Crystals that contain oxygen: maximum atomic spin moment, density of states near the Fermi level and degree of spin polarisation near the Fermi level

Using FLEUR MaX-R8.1 with LDA (VWN), we computed the maximum atomic spin moment, density of states near the Fermi level and degree of spin polarisation near the Fermi level of 9 crystals that contain oxygen. The table summarizes the results. The structures had been relaxed beforehand with PBEsol. The mean atomic mass is not a calculated result but follows from the formula. Not all of these crystals are necessarily possible to make, since some exist only on paper, and calculations of this kind cannot decide this.

```
crystal    structure  mean atomic mass (u)  max. spin moment of an atom (μB)  DOS within 0.2 eV of the Fermi level (states/eV per atom)  degree of spin polarisation (%)
BaSrRu2O6      Fm-3m                  52.3                               0.6                                                       0.78                             7.21
TiFe2BiO6         R3                  46.5                               3.4                                                       0.82                            12.06
Ba2TiRuO6      Fm-3m                  52.0                               0.9                                                       0.45                            13.96
NbFePb2O6     P4/mmm                  65.9                               2.7                                                       0.33                            48.21
BiFeO3           R3c                  62.6                               2.5                                                       0.67                            61.93
La2AlRuO6        R-3                  50.2                               0.6                                                       0.48                            73.18
Ba2RuSnO6      Fm-3m                  59.0                               1.2                                                       0.46                            84.44
NbVO4          I-4m2                  34.6                               1.5                                                       0.61                            89.44
Nd2CuO4       I4/mmm                  59.4                               2.8                                                       2.97                            97.53
```

In this table, degree of spin polarisation near the Fermi level and maximum atomic spin moment show no clear relation. In this set, the degree of spin polarisation near the Fermi level is highest for Nd2CuO4 (97.53 %) and lowest for BaSrRu2O6 (7.21 %).